### Computed densities of states near the Fermi level in crystals of three elements

Calculations with vdW-DF-cx, performed in VASP 6.6.1, provide the densities of states near the Fermi level of the 14 crystals of three elements gathered in the following table. The crystal structures entering these calculations had been relaxed with PBE in a prior step. The mean atomic mass is not a result of the calculations but follows directly from the chemical formula.

| crystal | structure | DOS within 0.2 eV of the Fermi level (states/eV per atom) | mean atomic mass (u) |
|---|---|---|---|
| YTlGe | Cmcm | 0.51 | 122.0 |
| ZrPtGe2 | Pmn2_1 | 0.41 | 107.9 |
| Cu3PtSn4 | P2/m | 0.36 | 107.6 |
| Ta4GeC3 | P-43m | 0.37 | 104.1 |
| ScAuSe2 | I4_1/amd | 0.26 | 100.0 |
| CrGeTe2 | Pnnm | 0.27 | 95.0 |
| YGeSn | Cmcm | 0.47 | 93.4 |
| Hf2MoN3 | Immm | 0.38 | 82.5 |
| Nb3V3Fe2 | R3m | 0.81 | 67.9 |
| TaNb2C3 | Immm | 0.34 | 67.1 |
| YAlGe | Cmcm | 0.27 | 62.8 |
| HfTi2N3 | I4/mmm | 0.37 | 52.7 |
| Al4CuRu | I422 | 0.51 | 45.4 |
| Ti2MoN3 | Immm | 0.47 | 39.0 |

The mean atomic mass does not follow the density of states near the Fermi level in any recognizable way across these crystals.